**Volume per atom and bulk modulus of crystals of space group P4/mmm**

The volume per atom and bulk modulus tabulated here were calculated for 11 crystals of space group P4/mmm. The calculations used PBEsol and were run in VASP 6.6.1.

```
crystal,volume per atom (Å³),bulk modulus (GPa)
GeSnTe2,28.48,51.5
SrCaAsBr,28.44,40.8
LaScP2,22.75,82.5
AlInAs2,20.54,80.3
ZrZn4As2P2,19.24,84.9
BaCdO2,17.09,93.1
NiHg,14.88,149.9
NbRu2Mo,14.86,276.6
CuAu,14.21,171.3
Sr2HfSnO6,13.58,166.9
Sr2TiSnO6,12.64,170.3
```

Crystals with a larger volume per atom tend, on the whole, to have a lower bulk modulus. NbRu2Mo and Sr2HfSnO6 illustrate an exception: the volume per atom of NbRu2Mo (14.86 Å³) is larger than that of Sr2HfSnO6 (13.58 Å³), but the bulk modulus of NbRu2Mo (276.6 GPa) is higher than that of Sr2HfSnO6 (166.9 GPa). Among the crystals that contain arsenic, 3 in all, the mean bulk modulus comes to 68.7 GPa, whereas the other entries give a mean of 145.3 GPa.